For 6 crystals that contain barium, the Young's modulus, density and elastic constant C11 were calculated with optB88-vdW using SIESTA, and the results are collected in the table below.

```
crystal           structure  Young's modulus (GPa)  density (g/cm³)  C11 (GPa)
BaTaO3     cubic perovskite                  256.6             8.73     356.12
Ba2ZrPbO6             Fm-3m                  198.6             7.06     255.62
Ba2TiPbO6             Fm-3m                  206.5             7.08     244.19
BaSrF4                 R-3m                   80.4             4.66     115.61
BaAgAs                P-6m2                   75.9             6.29     111.64
BaLiAs                P-6m2                   58.7             4.45      75.17
```

As a rule, though not without exceptions, the crystals with a higher density are also those with a higher Young's modulus. BaAgAs and BaSrF4 illustrate an exception: the density of BaAgAs (6.29 g/cm³) is higher than that of BaSrF4 (4.66 g/cm³), but the Young's modulus of BaAgAs (75.9 GPa) is lower than that of BaSrF4 (80.4 GPa).